**Crystals of space group P3m1 compared by Fermi velocities**

Using PBE+D3(BJ) in Quantum ESPRESSO, we obtained the Fermi velocities of 6 crystals of space group P3m1. The table shows them. We used structures relaxed with PBEsol. The mean atomic mass follows directly from the composition. It is not computed.

| crystal | mean Fermi velocity (×10⁵ m/s) | mean atomic mass (u) |
|---|---|---|
| Cu2AgAu | 10.801 | 108.0 |
| InCu2Ag | 9.268 | 87.4 |
| Cd2BiBr | 4.400 | 128.4 |
| InAuS2 | 3.905 | 94.0 |
| GaCuSeS | 2.360 | 61.1 |
| ZnCuO2 | 2.181 | 40.2 |

Cu2AgAu has the highest Fermi velocity, 10.801 ×10⁵ m/s. ZnCuO2 has the lowest Fermi velocity, 2.181 ×10⁵ m/s. A trend links the two properties. When the Fermi velocity is higher, the mean atomic mass is usually higher as well. Cu2AgAu and Cd2BiBr go against this trend. The Fermi velocity of Cu2AgAu is higher (10.801 ×10⁵ m/s against 4.400 ×10⁵ m/s). Yet its mean atomic mass is lower: 108.0 u against 128.4 u.